## Crystals of space group C222, density, band gap and effective electron mass

For 8 crystals of space group C222, the table gives the density, band gap and effective electron mass as calculated with r2SCAN in VASP.

| crystal | density (g/cm³) | band gap (eV) | electron mass (mₑ) |
|---|---|---|---|
| ZnCd3PbTe4Se | 5.736 | 0.5 | 0.204 |
| AlGa5Sb6 | 5.283 | 0.6 | 0.036 |
| MgCdHgTe3 | 5.723 | 1.0 | 0.096 |
| ZrHfSn2S8 | 4.126 | 1.2 | 0.600 |
| Hf3TiO8 | 7.440 | 3.5 | 1.028 |
| ZnBe2Br6 | 3.041 | 4.3 | 0.471 |
| ZnBe2Cl6 | 1.948 | 5.5 | 0.692 |
| ZnBe2F6 | 2.453 | 6.6 | 0.768 |

The effective electron mass ranges from 0.036 mₑ for AlGa5Sb6 to 1.028 mₑ for Hf3TiO8. In most cases, a crystal whose band gap is larger also has a larger effective electron mass. An exception: ZnBe2Cl6, with a larger band gap than Hf3TiO8 (5.5 eV against 3.5 eV), has an effective electron mass of 0.692 mₑ, which is smaller than the 1.028 mₑ of Hf3TiO8.